# Computed values: ionisation energy, electron affinity and band gap of films that contain tellurium

Calculations with WC in GPAW gave the ionisation energy, electron affinity and band gap of 14 films that contain tellurium. These values are collected in the table. The structures used here come from an earlier relaxation with PBEsol.

| crystal | crystal structure | film | ionisation energy (eV) | electron affinity (eV) | band gap (eV) |
|---|---|---|---|---|---|
| TeO2(101) | P4_12_12 | 12.2 Å | 5.729 | 3.30 | 2.4 |
| Zn2TeS(11-20) | R3m | 4.0 Å | 5.720 | 2.83 | 2.9 |
| MgZnTe2(11-20) | P3m1 | 8.8 Å | 5.641 | 3.36 | 2.3 |
| Na3PTeS3(001) | – | 14 Å, Te at the surface | 5.625 | 3.99 | 1.6 |
| Mg3HgTe2S2(11-20) | P3m1 | 8.6 Å | 5.544 | 3.71 | 1.8 |
| CdTe(10-10) | wurtzite | 4.0 Å | 5.301 | 3.35 | 1.9 |
| Mg2ZnHg2Te5(010) | Cm | 6.8 Å | 5.245 | 3.75 | 1.5 |
| HgCdTe2(11-20) | R3m | 4.6 Å | 5.108 | 3.31 | 1.8 |
| Sb4Te5Se(010) | C2/m | 4.2 Å | 4.838 | 3.70 | 1.1 |
| Hg2TeSe(110) | – | 9 Å, Te at the surface | 4.801 | 4.32 | 0.5 |
| Ge3TeSeS(11-20) | P3m1 | 4.0 Å | 4.769 | 3.79 | 1.0 |
| Ga10Hg5Te4Se6(010) | – | 9 Å, Te at the surface | 4.723 | 4.21 | 0.5 |
| SnPbTe2(11-20) | R-3m | 4.5 Å | 4.459 | 3.54 | 0.9 |
| Sn2Pb3Te3Se2(010) | Imm2 | 12.5 Å | 4.189 | 3.66 | 0.5 |

- The electron affinity ranges from 2.83 eV for Zn2TeS(11-20) to 4.32 eV for Hg2TeSe(110).
- Crystals with a larger band gap mostly have a smaller electron affinity.
- Na3PTeS3(001) and Sn2Pb3Te3Se2(010) break the tendency. With 1.6 eV, the band gap of Na3PTeS3(001) is larger than the 0.5 eV of Sn2Pb3Te3Se2(010). Its electron affinity, 3.99 eV, is larger than the 3.66 eV of Sn2Pb3Te3Se2(010).
- Mg3HgTe2S2(11-20) and SnPbTe2(11-20) form another exception. Mg3HgTe2S2(11-20) has the larger band gap, 1.8 eV against 0.9 eV. Its electron affinity is nonetheless larger, 3.71 eV against 3.54 eV.
- The mean electron affinity is 3.94 eV for the 5 crystals that contain selenium. It is 3.46 eV for the remaining ones.